The table lists the formation energy and minimum direct gap of 13 crystals that contain silicon, calculated with PBEsol in GPAW.

| crystal | formation energy (eV/atom) | minimum direct gap (eV) |
|---|---|---|
| Si5Sn (C2/m) | 0.0694 | 0.3 |
| Si7Ge (C2/m) | 0.0079 | 0.5 |
| TiSiC2 (Cm) | -0.0625 | 0.8 |
| Hf2SiN4 (Imma) | -1.2504 | 1.3 |
| Si3Sn3N8 (Pm) | -0.3743 | 1.5 |
| SiGe (zinc blende) | 0.0260 | 1.6 |
| SiC (R-3m) | 0.0796 | 1.7 |
| HfSiO4 (P-4m2) | -2.6568 | 2.2 |
| TiSi5N8 (Pm) | -1.1576 | 2.3 |
| HfIn2SiO7 (Cm) | -2.3834 | 2.7 |
| HfSiO4 (Imm2) | -2.9738 | 4.9 |
| LaScSi2O7 (C2) | -3.1979 | 4.9 |
| Si3GeO8 (Cm) | -2.3951 | 5.1 |

Of all entries, SiC has the highest formation energy (0.0796 eV/atom) and LaScSi2O7 the lowest formation energy (-3.1979 eV/atom). Crystals with a larger minimum direct gap mostly have a lower formation energy. The tendency does not hold for SiC and TiSiC2. Although SiC has a larger minimum direct gap (1.7 eV against 0.8 eV), its formation energy of 0.0796 eV/atom is higher than the -0.0625 eV/atom of TiSiC2. SiGe and Hf2SiN4 also go against the tendency. With 1.6 eV, SiGe has a larger minimum direct gap than Hf2SiN4 with 1.3 eV. Its formation energy is nevertheless higher: 0.0260 eV/atom against -1.2504 eV/atom.